Basal-plane phonon-limited resistivity at 300 K, electron mean free path at 300 K and formation energy in crystals that contain hafnium

The table holds the basal-plane phonon-limited resistivity at 300 K, electron mean free path at 300 K and formation energy of 6 crystals that contain hafnium. All values are my own calculations with r2SCAN, run in the unnamed code.

| crystal | basal-plane phonon-limited resistivity at 300 K (μΩ cm) | electron mean free path at 300 K (nm) | formation energy (eV/atom) |
|---|---|---|---|
| HfAlWC (P-6m2) | 61 | 2.13 | −0.414 |
| Hf2TaN3 (P-6m2) | 46 | 2.28 | −1.405 |
| HfTiSi (P4/nmm) | 27 | 3.73 | −0.775 |
| ScHfSn (P4/nmm) | 30 | 6.90 | −0.570 |
| Hf4CN3 (I4/mmm) | 11 | 7.69 | −1.753 |
| Hf2GaC (P6_3/mmc) | 14 | 9.89 | −0.874 |

There is a tendency for the formation energy to be higher in crystals whose basal-plane phonon-limited resistivity at 300 K is higher, but it does not hold for every pair. Hf2TaN3 does not fit this: its basal-plane phonon-limited resistivity at 300 K is higher than that of HfTiSi (46 μΩ cm against 27 μΩ cm), yet its formation energy is lower (−1.405 eV/atom against −0.775 eV/atom). The formation energy ranges from −1.753 eV/atom for Hf4CN3 to −0.414 eV/atom for HfAlWC.